# Electron affinity, ionisation energy and minimum direct gap of single layers

The table lists the electron affinity, ionisation energy and minimum direct gap of 7 single layers, calculated with PBE in GPAW 26.7.0 with local orbitals. All crystal structures had previously been relaxed using PBEsol.

```
crystal,electron affinity (eV),ionisation energy (eV),minimum direct gap (eV)
Hf2Se3S,5.06,5.500,0.525
Sc2Te2Se,4.93,5.079,0.878
HgBiSeS2,4.18,4.971,0.994
HgSbSeS2,4.65,5.695,1.068
Bi2Te2Se,4.24,5.200,1.286
NbHgSeS2,4.55,5.890,1.345
TiGeO3,3.89,5.582,1.970
```

A larger electron affinity mostly goes with a smaller minimum direct gap in this table. An exception appears when NbHgSeS2 is compared with HgBiSeS2. With an electron affinity of 4.55 eV against 4.18 eV, NbHgSeS2 has the larger electron affinity, while its minimum direct gap (1.345 eV) is larger than that of HgBiSeS2 (0.994 eV).

The largest minimum direct gap in the table belongs to TiGeO3, at 1.970 eV, and the smallest to Hf2Se3S, at 0.525 eV. The mean minimum direct gap is 0.983 eV for the 4 crystals that contain sulfur and 1.378 eV for the others.